The densities of states near the Fermi level of crystals of space group Cmmm as calculated

The densities of states near the Fermi level shown in the table for 19 crystals of space group Cmmm are not measured but computed, using r2SCAN as implemented in VASP. It should be kept in mind that the geometries come from a prior relaxation with PBE. The mean atomic mass given in the table is not a result of the calculations but follows directly from the chemical formula.

| crystal | mean atomic mass (u) | DOS within 0.2 eV of the Fermi level (states/eV per atom) |
|---|---|---|
| NbW | 138.37 | 0.66 |
| TaBiSe4 | 117.64 | 0.16 |
| TaMo3 | 117.20 | 0.44 |
| Fe5Pt2Os | 107.45 | 1.08 |
| TiMo3 | 83.93 | 0.84 |
| TiWN | 81.90 | 0.60 |
| PtSO | 81.05 | 0.51 |
| NbTeO | 78.83 | 0.64 |
| HfSnS4 | 70.91 | 0.04 |
| HfTaCo4Si4 | 70.75 | 0.42 |
| Al2CoCuRu2 | 63.10 | 0.71 |
| NbSeO | 62.63 | 0.48 |
| Al2Mo | 49.97 | 0.68 |
| Mn2Fe2N | 47.11 | 0.56 |
| NbSO | 46.99 | 0.48 |
| CaYAl8 | 34.48 | 0.53 |
| TiNbO4 | 34.13 | 0.58 |
| TiAl2 | 33.94 | 0.41 |
| TiVO4 | 27.13 | 0.43 |

Knowing the mean atomic mass of a crystal in this table tells us little about its density of states near the Fermi level, since the two are not related in any evident way. The density of states near the Fermi level ranges from 0.04 states/eV per atom for HfSnS4 up to 1.08 states/eV per atom for Fe5Pt2Os, so these two crystals mark the lowest and the highest density of states near the Fermi level in the table. If we separate out the 3 crystals that contain tantalum, their mean density of states near the Fermi level is 0.34 states/eV per atom, while the others average 0.58 states/eV per atom.